Calculations with r2SCAN in the unnamed code provide the basal-plane product of resistivity and mean free path and density of the 6 crystals of space group I4mm gathered in the table below.

| crystal | basal-plane product of resistivity and mean free path (×10⁻¹⁶ Ω m²) | density (g/cm³) |
|---|---|---|
| LaRhSi3 | 16.6 | 6.012 |
| HfWSi | 20.4 | 12.960 |
| TaNbMo | 5.8 | 11.965 |
| LaRhGe3 | 20.9 | 7.691 |
| ZrHfSiN3 | 16.6 | 8.749 |
| Ti2MoCN2 | 5.7 | 6.486 |

As far as this set of crystals is concerned, the density gives no clear indication of the basal-plane product of resistivity and mean free path. Grouping the crystals shows a mean basal-plane product of resistivity and mean free path of 17.9 ×10⁻¹⁶ Ω m² for the 3 that contain silicon, set against 10.8 ×10⁻¹⁶ Ω m² for all the others.